# Calculated band gaps across crystals that contain zirconium

Calculations with MS2 in GPAW 26.7.0 supply the band gaps of 10 crystals that contain zirconium, which the following table sets side by side. Before these calculations, rev-vdW-DF2 relaxes the crystal structures. The mean atomic mass is simple arithmetic on the formula, not an output of the calculations.

```
crystal,mean atomic mass (u),band gap (eV)
ZrMoSe4 (P-6m2),84,0.00
ZrPt2SnS8 (P2),71,1.49
ZrReSe2S2 (P-6m2),83,0.00
ZrSi3C4 (Pmm2),28,0.00
ZrPtSnSe6 (R3),98,0.67
ZrSe2 (CdI2 type),83,0.40
ZrGe2PbTe5 (P3m1),120,0.00
PbZrO3 (P4mm),69,2.18
ZrMo2SnS8 (P2),55,0.00
Zr2SeS3 (P3m1),60,0.77
```

The band gaps scatter without a clear trend when we order the crystals by mean atomic mass. Calculations like these say nothing about whether each crystal can be made, and some of the crystals are purely theoretical.